**Point defects in crystals that contain hydrogen: defect formation energy, outward shift of the neighbours and maximum shift of a host atom**

Here we look at 8 point defects in crystals that contain hydrogen. Their defect formation energy, outward shift of the neighbours and maximum shift of a host atom were calculated with r2SCAN, using VASP, and are collected in the table.

<table>
<tr><th>crystal</th><th>crystal structure</th><th>defect</th><th>defect formation energy (eV)</th><th>mean outward shift of neighbours (Å)</th><th>max. shift of a host atom (Å)</th></tr>
<tr><td>ZnH8Br2N4</td><td>C2/m</td><td>N-on-Br antisite, cell of 30 atoms</td><td>5.8</td><td>0.31</td><td>0.9</td></tr>
<tr><td>KH2N</td><td>P2_1/m</td><td>H vacancy, cell of 31 atoms</td><td>2.2</td><td>0.13</td><td>0.8</td></tr>
<tr><td>TiH</td><td>rock salt</td><td>Ti vacancy, cell of 53 atoms</td><td>1.0</td><td>0.09</td><td>0.1</td></tr>
<tr><td>ZrTiH4</td><td>C2/m</td><td>Ti vacancy, cell of 23 atoms</td><td>2.5</td><td>0.09</td><td>0.1</td></tr>
<tr><td>V2H</td><td>I4_1/amd</td><td>H vacancy, cell of 23 atoms</td><td>0.1</td><td>-0.09</td><td>0.1</td></tr>
<tr><td>AgHF2</td><td>R-3m</td><td>F vacancy, cell of 31 atoms</td><td>4.2</td><td>-0.10</td><td>0.5</td></tr>
<tr><td>CaGaGeH</td><td>P3m1</td><td>H vacancy, cell of 35 atoms</td><td>0.5</td><td>-0.14</td><td>0.1</td></tr>
<tr><td>KPH2SO3</td><td>Cm</td><td>O vacancy (next to 1 H), cell of 31 atoms</td><td>3.6</td><td>-0.97</td><td>1.0</td></tr>
</table>

As a rule, the defect formation energy and the maximum shift of a host atom rise together here, although the rule need not hold for every pair. Not every pair follows this. Although the N-on-Br antisite in ZnH8Br2N4 has a higher defect formation energy than the O vacancy in KPH2SO3 (5.8 eV against 3.6 eV), its maximum shift of a host atom is smaller (0.9 Å against 1.0 Å). The defects are neutral, and their energies are for atoms exchanged with the pure elements.